Here we compare 9 crystals that contain lithium. For each one the table gives the band gap and volume per atom. The values come from LDA calculations in the unnamed code.

```
crystal             band gap (eV)  volume per atom (Å³)
Li2NbBiO6 (P4/m)            0.000                  11.7
LiFeTeS (P3m1)              0.000                  18.6
LiS3N (R-3c)                0.000                  15.3
LiGa2As2 (Cmmm)             0.000                  17.6
Li2TaNbO6 (P4/mmm)          1.643                  11.9
Li2O (Pn-3m)                2.842                  11.3
LiTaO3 (R-3c)               3.295                  10.3
Li2TaNbO6 (C2/m)            3.684                  11.4
Li2TaNbO6 (C2)              3.696                  11.4
```

LiFeTeS has the largest volume per atom in the table, at 18.6 Å³. LiTaO3 has the smallest, at 10.3 Å³. The volume per atom and the band gap tend to move in opposite directions. A larger volume per atom usually goes with a smaller band gap. LiTaO3 has a volume per atom of 10.3 Å³ and a band gap of 3.295 eV. Li2TaNbO6 (C2) has a larger volume per atom, 11.4 Å³. Its band gap, 3.696 eV, is nonetheless larger. This pair goes against the trend. The mean volume per atom is 11.3 Å³ for the 6 crystals that contain oxygen and 17.2 Å³ for all others.